Mean nearest-neighbour distance and surface energy computed for films that contain silicon

The table below lists the mean nearest-neighbour distance and surface energy of 14 films that contain silicon, all calculated with PET-MAD-S 1.6 in UPET.

```
crystal        crystal structure    film  mean nearest-neighbour distance (Å)  surface energy (J/m²)
SiSe2(110)                 I-42d   6.3 Å                                 2.18                   0.54
Si2GeC(100)               Pmn2_1   8.2 Å                                 1.99                   0.69
Si7C(11-20)                 P3m1   9.1 Å                                 2.15                   0.96
CaAlSi(11-20)              P-6m2   6.3 Å                                 2.68                   1.18
Ti2SiGe3(001)               P2/c   8.7 Å                                 2.52                   1.56
Ti2ZnSi(110)                Pmmm   6.7 Å                                 2.68                   1.86
TiSi2(001)                  Cmcm   5.3 Å                                 2.48                   1.94
ZrCuSi2(100)              P4/nmm   7.4 Å                                 2.45                   1.98
TiSiC2(11-20)                R3m   9.6 Å                                 1.89                   2.05
WMo3Si8(010)                Immm  11.7 Å                                 2.54                   2.10
W3MoSi8(010)                Cmmm  11.8 Å                                 2.55                   2.15
WSiGe(100)                  I4mm   6.6 Å                                 2.57                   2.45
TiIrSi(010)                 Pnma   3.8 Å                                 2.47                   2.57
VCoSi(100)                  Pnma   8.9 Å                                 2.31                   3.49
```

No consistent trend links the surface energy to the mean nearest-neighbour distance in these data.